For 9 crystals of four elements we calculated the Young's modulus, longitudinal speed of sound and volume per atom with SevenNet-0 in SevenNet. The values are set out in the following table.

```
crystal,structure,Young's modulus (GPa),longitudinal speed of sound (km/s),volume per atom (Å³)
ZnAl4CuO8,F-43m,193.8,8.0,9.77
TaV2MoO8,Cmmm,141.7,6.4,11.33
NbAlPb2O6,P4/mmm,221.5,5.9,12.68
CoNi4Pt3Si8,Cm,111.7,5.0,13.38
Mn2Fe2Co3Pt7,P4mm,125.9,3.2,13.76
Rb2CdHgF6,Fm-3m,44.4,3.7,19.09
CaCuAuSn2,P1,25.9,3.0,23.39
Bi4IBr3O4,Pm,22.9,2.1,24.05
AlGaBiSb,Pmm2,36.5,3.2,31.84
```

ZnAl4CuO8 shows the highest longitudinal speed of sound in the table, at 8.0 km/s, whilst Bi4IBr3O4 shows the lowest, at 2.1 km/s. The data suggest that the volume per atom is generally smaller for crystals with a higher longitudinal speed of sound. Compare AlGaBiSb with CaCuAuSn2: longitudinal speed of sound 3.2 km/s against 3.0 km/s, volume per atom 31.84 Å³ against 23.39 Å³. Here the higher longitudinal speed of sound comes with a larger volume per atom, contrary to the tendency.